## Calculated effective electron mass and minimum direct gap of crystals of four elements

The effective electron mass and minimum direct gap of 13 crystals of four elements were computed with WC. SIESTA was used for all runs, and the table shows the results. Relaxation of the structures was done earlier, with PBEsol.

| crystal | structure | electron mass (mₑ) | minimum direct gap (eV) |
|---|---|---|---|
| Sr2ZrSnO6 | Pmm2 | 0.3 | 2.8 |
| Sr2ZrSnO6 | I4/m | 0.5 | 3.9 |
| Sr3Hf2SnO9 | P-3m1 | 0.4 | 4.5 |
| Ba2SrTi3O9 | Amm2 | 0.6 | 2.3 |
| NbIn2SbO8 | P2 | 0.4 | 2.3 |
| TiGe2SnO6 | P4mm | 0.5 | 2.5 |
| ZrHfPb2O6 | I4mm | 0.3 | 2.5 |
| AlCuTeS | I2_12_12_1 | 0.2 | 0.8 |
| YInB2N4 | P2/m | 0.4 | 2.3 |
| Sr3HfTiO7 | I4mm | 0.6 | 2.1 |
| ScTaSn2O6 | Fm-3m | 0.2 | 1.8 |
| NbVIn2O8 | P2 | 2.1 | 2.2 |
| Ba3ZrTi2O9 | P4/mmm | 0.6 | 1.9 |

Here the effective electron mass and the minimum direct gap seem unrelated. Neither tracks the other in a clear way.